Mean nearest-neighbour distance and formation energy in crystals that contain strontium from calculations

Here, 10 crystals that contain strontium are listed with their mean nearest-neighbour distance and formation energy. Each value was computed with PBE in VASP.

\begin{tabular}{lrr}
\hline
crystal & mean nearest-neighbour distance (Å) & formation energy (eV/atom) \\
\hline
SrCaTi2O6 (Fm-3m) & 2.119 & -3.13 \\
SrCeO3 (P3m1) & 2.309 & -3.12 \\
SrHfTiSnO6 (F-43m) & 2.157 & -2.80 \\
SrTi2SnO6 (P4mm) & 1.993 & -2.70 \\
Sr3NbRu2O9 (Cmmm) & 2.139 & -2.22 \\
Ba2SrSn3O9 (P-3m1) & 2.249 & -2.17 \\
SrNi2As2 (P4/nmm) & 2.596 & -0.66 \\
SrMgZnN2 (P2/c) & 2.259 & -0.50 \\
BaSrIn4Sb4 (P-3m1) & 3.007 & -0.49 \\
SrNbRu2Si2 (P4mm) & 2.597 & -0.32 \\
\hline
\end{tabular}

Crystals with a higher formation energy tend to have a larger mean nearest-neighbour distance as well. This is a general trend and not a strict rule. The trend does not hold for Sr3NbRu2O9 and SrCeO3. Sr3NbRu2O9 has a formation energy of -2.22 eV/atom, while SrCeO3 has -3.12 eV/atom. However, Sr3NbRu2O9 has a mean nearest-neighbour distance of 2.139 Å, which is smaller than the 2.309 Å of SrCeO3. SrNbRu2Si2 has a formation energy of -0.32 eV/atom. This is the highest formation energy in the table. SrCaTi2O6 has the lowest formation energy, at -3.13 eV/atom. The mean formation energy differs between two groups. It is -2.69 eV/atom for the 6 crystals that contain oxygen. It is -0.49 eV/atom for the others.